I've put the effective electron mass, effective hole mass and band gap of 7 crystals that contain scandium into the table below. The figures come from LDA calculations run in Quantum ESPRESSO. For the geometries, I used structures that had been relaxed with r2SCAN beforehand. Unlike the other values, the mean atomic mass does not depend on the calculations, only on the formula.

<table>
<tr><th>crystal</th><th>structure</th><th>mean atomic mass (u)</th><th>electron mass (mₑ)</th><th>hole mass (mₑ)</th><th>band gap (eV)</th></tr>
<tr><td>MgSc4ZnSe8</td><td>F-43m</td><td>64.38</td><td>0.232</td><td>0.325</td><td>0.4</td></tr>
<tr><td>MgSc2Se4</td><td>spinel</td><td>61.44</td><td>0.426</td><td>0.398</td><td>0.9</td></tr>
<tr><td>ScTaO4</td><td>I-4m2</td><td>48.32</td><td>0.479</td><td>1.868</td><td>2.7</td></tr>
<tr><td>ScInN2</td><td>R3m</td><td>46.95</td><td>0.197</td><td>0.920</td><td>1.2</td></tr>
<tr><td>MgScGaO4</td><td>R3m</td><td>29.00</td><td>0.420</td><td>1.461</td><td>3.2</td></tr>
<tr><td>Sc5Al3N8</td><td>P3m1</td><td>26.11</td><td>0.581</td><td>0.440</td><td>1.3</td></tr>
<tr><td>ScAlO3</td><td>cubic perovskite</td><td>23.99</td><td>0.589</td><td>0.632</td><td>1.4</td></tr>
</table>

Of all the crystals here, MgScGaO4 has the largest band gap (3.2 eV) and MgSc4ZnSe8 the smallest (0.4 eV). If you compare two crystals, the one with the larger effective hole mass usually has the larger band gap as well. ScTaO4 goes against this: its effective hole mass is larger than that of MgScGaO4 (1.868 mₑ against 1.461 mₑ), yet its band gap is smaller (2.7 eV against 3.2 eV). The mean band gap is 2.4 eV for the 3 crystals that contain oxygen and 0.9 eV for all the others.